**Computed substitution energy and change in volume per atom: point defects in crystals that contain antimony**

For 10 point defects in crystals that contain antimony, substitution energy and change in volume per atom were calculated with PET-MAD-S 1.6+D3(BJ) in UPET and are tabulated below.

<table>
<tr><th>crystal</th><th>crystal structure</th><th>defect</th><th>substitution energy (eV)</th><th>change in volume (%)</th></tr>
<tr><td>GaSb</td><td>zinc blende</td><td>Mg-doped, cell of 32 atoms</td><td>0.1</td><td>1.01</td></tr>
<tr><td>AlGaIn2Sb4</td><td>Cm</td><td>Hg-doped, cell of 32 atoms</td><td>0.8</td><td>0.84</td></tr>
<tr><td>RuSb2</td><td>Pnnm</td><td>Bi-doped, cell of 24 atoms</td><td>0.6</td><td>0.68</td></tr>
<tr><td>Bi2Sb2Te5Se</td><td>P-1</td><td>Pb-doped, cell of 30 atoms</td><td>−0.3</td><td>−0.02</td></tr>
<tr><td>Al3Ga2SbAs4</td><td>R3m</td><td>Si-doped, cell of 30 atoms</td><td>0.7</td><td>−0.24</td></tr>
<tr><td>AlGaSbAs</td><td>P3m1</td><td>Se-doped, −2% biaxial strain in the (0001) plane, cell of 36 atoms</td><td>−0.8</td><td>−0.53</td></tr>
<tr><td>TaNb3Sb4</td><td>Cm</td><td>Mo-doped, cell of 32 atoms</td><td>1.0</td><td>−0.55</td></tr>
<tr><td>Sb2Te2Se</td><td>P-1</td><td>As-doped, cell of 30 atoms</td><td>0.8</td><td>−1.28</td></tr>
<tr><td>BiSb3Te6</td><td>R3m</td><td>As-doped, cell of 30 atoms</td><td>0.6</td><td>−1.82</td></tr>
<tr><td>CsRbAgSbCl6</td><td>F-43m</td><td>Zn-doped, cell of 40 atoms</td><td>−1.1</td><td>−3.42</td></tr>
</table>

Here the substitution energy and the change in volume per atom are not clearly related. Defect energies are for neutral defects, with atoms exchanged with the pure elements.